Maximum zone-centre phonon frequency without LO shift and density for crystals of 5 elements: calculated values

The table below lists maximum zone-centre phonon frequency without LO shift and density for 12 crystals of 5 elements, all calculated with MACE-MPA-0 in MACE.

| crystal | max. phonon at Γ, no LO shift (cm⁻¹) | density (g/cm³) |
|---|---|---|
| Ta4W4SiCN4 (C222) | 667 | 15.00 |
| TaReWAsP2 (Cm) | 344 | 12.74 |
| LaAgPbTeO6 (F-43m) | 665 | 7.69 |
| SrZrSnPbO6 (P4/mmm) | 734 | 6.93 |
| BaCaLuAsO6 (F-43m) | 748 | 6.61 |
| SrScTaZnO6 (F-43m) | 859 | 6.22 |
| KLaZrTiO6 (P2/m) | 759 | 5.16 |
| Ge2Sn2TeSeS2 (Pmm2) | 246 | 5.15 |
| SrCaZrSnO6 (P4/mmm) | 777 | 5.09 |
| SrCaZrMnO6 (Pmmm) | 777 | 4.76 |
| Li3GaMo2As2O14 (P-1) | 899 | 4.14 |
| Y3AlSi6N8O6 (Cm) | 1083 | 3.96 |

The maximum zone-centre phonon frequency without LO shift runs from 246 cm⁻¹ for Ge2Sn2TeSeS2 up to 1083 cm⁻¹ for Y3AlSi6N8O6. If you compare crystals two at a time, the one with the higher density mostly has the lower maximum zone-centre phonon frequency without LO shift. The tendency does not hold for SrZrSnPbO6 and Ge2Sn2TeSeS2. The density is 6.93 g/cm³ for SrZrSnPbO6 and 5.15 g/cm³ for Ge2Sn2TeSeS2, while the maximum zone-centre phonon frequency without LO shift is 734 cm⁻¹ and 246 cm⁻¹ respectively, so the maximum zone-centre phonon frequency without LO shift of SrZrSnPbO6 is higher. The density hardly separates KLaZrTiO6 (5.16 g/cm³) from Ge2Sn2TeSeS2 (5.15 g/cm³), while the maximum zone-centre phonon frequency without LO shift does: 759 cm⁻¹ for KLaZrTiO6, 246 cm⁻¹ for Ge2Sn2TeSeS2.